This table gives calculated values of the density of states near the Fermi level and substitution energy for 8 point defects in crystals that contain tungsten. The calculations used r2SCAN+rVV10 as implemented in VASP 6.6.1.

| crystal | crystal structure | defect | DOS within 0.4 eV of the Fermi level (states/eV per atom) | substitution energy (eV) |
|---|---|---|---|---|
| Nb2WMoSe8 | Pmm2 | Cl-doped, cell of 24 atoms | 0.3 | -1.246 |
| TaWSe4 | P-6m2 | Mo-doped, cell of 24 atoms | 0.4 | -0.461 |
| Zr2TiWTe8 | P-1 | Sc-doped, cell of 36 atoms | 0.5 | -0.399 |
| W2N3 | P6_3/mmc | P-doped, cell of 40 atoms | 0.3 | -0.044 |
| TaWMo2Se8 | P-6m2 | Cr-doped, cell of 36 atoms | 0.2 | 1.196 |
| TaWMo2S8 | Pmm2 | I-doped, cell of 24 atoms | 0.2 | 1.572 |
| NbW3Se8 | P-6m2 | I-doped, cell of 36 atoms | 0.3 | 1.709 |
| WMoSi3Ge | P4mm | Sn-doped, cell of 24 atoms | 0.1 | 1.817 |

The highest density of states near the Fermi level in the table belongs to Sc-doped Zr2TiWTe8 (0.5 states/eV per atom), the lowest to Sn-doped WMoSi3Ge (0.1 states/eV per atom). The density of states near the Fermi level and the substitution energy broadly move in opposite directions: where the density of states near the Fermi level is higher, the substitution energy is mostly lower. One counterexample is Sc-doped Zr2TiWTe8, whose density of states near the Fermi level of 0.5 states/eV per atom is higher than that of Cl-doped Nb2WMoSe8 (0.3 states/eV per atom), although its substitution energy, -0.399 eV, is higher than the -1.246 eV of Cl-doped Nb2WMoSe8. The same holds for I-doped NbW3Se8 and Cr-doped TaWMo2Se8: although I-doped NbW3Se8 has a higher density of states near the Fermi level, 0.3 states/eV per atom compared with 0.2 states/eV per atom, its substitution energy (1.709 eV) is higher than that of Cr-doped TaWMo2Se8 (1.196 eV). Grouping the table shows a mean density of states near the Fermi level of 0.2 states/eV per atom among the 4 crystals that contain molybdenum and of 0.4 states/eV per atom among the remainder. The defects are neutral, and their energies are for atoms exchanged with the pure elements.